### Calculated volume per atom, density and bulk modulus of crystals that contain tungsten

The volume per atom, density and bulk modulus shown here for 19 crystals that contain tungsten are calculated values. UPET was used, with PET-OMat-S as the method. No calculation is needed for the mean atomic mass, which is given by the formula.

| crystal | structure | volume per atom (Å³) | density (g/cm³) | mean atomic mass (u) | bulk modulus (GPa) |
|---|---|---|---|---|---|
| W3MoN4 | P-6m2 | 10.3 | 14.2 | 88 | 357.8 |
| Ta2WMo3C3N3 | P31m | 10.4 | 12.1 | 76 | 330.0 |
| Ta2W4CN5 | Cm | 10.6 | 15.4 | 98 | 356.6 |
| Ta2WMoN4 | Amm2 | 10.6 | 13.6 | 87 | 350.0 |
| TaW2CN2 | P3m1 | 10.7 | 15.2 | 98 | 350.0 |
| Ru3WO8 | P2/m | 11.0 | 7.7 | 51 | 238.7 |
| Zr3WO8 | P-4m2 | 11.2 | 7.2 | 49 | 184.2 |
| TiWSiC3 | P3m1 | 12.3 | 6.7 | 49 | 191.0 |
| HfFe4W | P6_3mc | 13.0 | 12.5 | 98 | 144.9 |
| CoW2Si3Ge3 | I4mm | 14.1 | 9.6 | 81 | 174.7 |
| Ru12WMo3 | Pmm2 | 14.3 | 12.3 | 105 | 251.3 |
| TiWSi2 | Pmc2_1 | 14.5 | 8.2 | 72 | 187.7 |
| Ta2PtWSiGe3 | Pm | 16.2 | 12.7 | 123 | 164.1 |
| TaW4 | Fmmm | 16.5 | 18.4 | 183 | 272.2 |
| TaNb2W3 | P1 | 17.1 | 14.8 | 153 | 228.2 |
| TaNb2WMo | Amm2 | 17.3 | 12.4 | 129 | 210.6 |
| Nb3W | P2/m | 17.6 | 10.9 | 116 | 196.6 |
| TiWTe8 | P422 | 29.1 | 7.2 | 125 | 32.1 |
| WSnTe8 | P422 | 34.5 | 6.4 | 132 | 16.4 |

The highest bulk modulus in the table is found for W3MoN4 (357.8 GPa), the lowest for WSnTe8 (16.4 GPa). A tendency can be seen for the volume per atom to be smaller in crystals whose bulk modulus is higher.

TaW4 and Zr3WO8 go against this. Although the bulk modulus of TaW4 (272.2 GPa) is higher than that of Zr3WO8 (184.2 GPa), a larger volume per atom is obtained for TaW4: 16.5 Å³ against 11.2 Å³. The mean bulk modulus is 348.9 GPa for the 5 crystals that contain nitrogen and 178.0 GPa for all others. Calculations of this kind do not show whether all of these crystals can be made. Some of them exist only on paper.